# Results for crystals of space group Cm: effective electron mass and minimum direct gap

For this report I calculated the effective electron mass and minimum direct gap of 12 crystals of space group Cm with r2SCAN+D3(BJ), using the unnamed code, and the results are collected in the table. For the geometry of each crystal I used structures relaxed earlier with r2SCAN. The mean atomic mass in the table is not a result of my calculations. It follows directly from the formula of each crystal.

| crystal | electron mass (mₑ) | mean atomic mass (u) | minimum direct gap (eV) |
|---|---|---|---|
| ScInO3 | 0.3 | 42 | 3.2 |
| La3LuO6 | 1.6 | 69 | 4.3 |
| NbAl2SbO8 | 0.6 | 33 | 4.0 |
| ScAl2InO6 | 0.4 | 31 | 4.0 |
| Sc3AlGa2N6 | 0.4 | 32 | 2.6 |
| Mg3Al2SnO8 | 0.4 | 27 | 3.7 |
| NbGa2SbO8 | 0.4 | 40 | 3.4 |
| NbIn2SbO8 | 0.4 | 48 | 2.8 |
| Al2Cd3SnO8 | 0.3 | 46 | 1.5 |
| YScO3 | 2.5 | 36 | 4.4 |
| Mg2Zn3CdO6 | 0.2 | 38 | 1.6 |
| Ga2In4As3P3 | 0.1 | 76 | 0.6 |

The minimum direct gap ranges from 0.6 eV for Ga2In4As3P3 to 4.4 eV for YScO3. There is a rough trend in the table. The crystals with a larger effective electron mass usually also have a larger minimum direct gap. For Sc3AlGa2N6 and ScInO3, the relation is reversed. The effective electron mass of Sc3AlGa2N6 is larger (0.4 mₑ against 0.3 mₑ), but its minimum direct gap is smaller (2.6 eV against 3.2 eV). The 3 crystals that contain gallium have a mean minimum direct gap of 2.2 eV, while the others have a mean of 3.3 eV.